# Crystals that contain zinc: formation energy and mean nearest-neighbour distance

For 9 crystals that contain zinc, the formation energy and mean nearest-neighbour distance were calculated with SevenNet-0+D3(BJ) using SevenNet and are given below. No calculation is involved in the mean atomic mass, which is given by the formula of each crystal.

```
crystal           mean atomic mass (u)  formation energy (eV/atom)  mean nearest-neighbour distance (Å)
MgZn2O3 (P2/m)                      34                     -1.8895                               2.1273
Zn2GeO4 (spinel)                    38                     -1.5909                               1.8882
ZnO (P4_2/mnm)                      41                     -1.4435                               1.9574
ZnO (wurtzite)                      41                     -1.4808                               1.9892
MgZnSn2O6 (R3)                      42                     -1.9365                               2.0496
Zn2SnO4 (spinel)                    45                     -1.5075                               2.0286
ZnSnO2 (I4mm)                       54                     -1.2936                               2.0976
ZnSnO2 (Imma)                       54                     -1.2266                               2.0806
ZnSn7O8 (Cm)                        64                     -1.3564                               2.1710
```

Crystals with a higher formation energy tend to have a higher mean atomic mass as well. An exception is formed by Zn2GeO4 and MgZnSn2O6: Zn2GeO4 has the higher formation energy (-1.5909 eV/atom against -1.9365 eV/atom), yet its mean atomic mass is lower (38 u against 42 u). With -1.2266 eV/atom, the formation energy of ZnSnO2 (Imma) is the highest in the table. That of MgZnSn2O6, -1.9365 eV/atom, is the lowest.